**Calculated shear modulus, elastic constant C33, density and minimum optical phonon frequency for crystals that contain cadmium**

The rows hold 15 crystals that contain cadmium. Their shear modulus, elastic constant C33, density and minimum optical phonon frequency are calculated values, obtained with PET-OMat-S in UPET.

```
crystal,structure,shear modulus (GPa),C33 (GPa),density (g/cm³),min. optical phonon at Γ (cm⁻¹)
Cd2PCl,P3m1,10,24.7,4.1,38
CdHg4S5,I-4m2,17,61.3,6.7,27
Mg2Cd4Te3S3,P3m1,14,71.1,4.5,20
Cd4Hg2Se5S,P3m1,15,74.9,6.0,19
CdNiTe2,R-3m,22,75.4,7.6,59
Mn2CdPdSb2,R3m,8,76.9,7.0,23
Mg2Cd4Se3S3,P3m1,16,77.4,4.3,25
Cd2Hg6Se3S5,P3m1,16,79.3,6.7,14
CdPbSe2,R-3m,22,82.0,7.4,45
CdSnSbN,P3m1,16,89.8,5.9,48
Mg3Zn2CdS6,P3m1,22,103.2,3.1,33
Be4CdSe3S2,I-4m2,41,123.2,4.1,51
CdAs2O6,P-31m,59,150.8,5.7,124
Cd2GePbO6,R3,60,168.3,7.9,98
Zn2CdCuO4,P3m1,28,175.3,5.8,46
```

Where the shear modulus is higher, the elastic constant C33 is mostly higher too. One exception is CdHg4S5. Its shear modulus is higher than that of Mn2CdPdSb2, 17 GPa against 8 GPa. Yet its elastic constant C33 is lower, 61.3 GPa against 76.9 GPa. CdNiTe2 and CdSnSbN likewise go against the tendency. With 22 GPa, CdNiTe2 has the higher shear modulus of the two. CdSnSbN has 16 GPa. Yet the elastic constant C33 of CdNiTe2, 75.4 GPa, is lower than that of CdSnSbN, 89.8 GPa. Zn2CdCuO4 has the highest elastic constant C33 in the table, 175.3 GPa. Cd2PCl has the lowest elastic constant C33, 24.7 GPa.

These calculations do not show whether all of these crystals can be made. Some exist only on paper.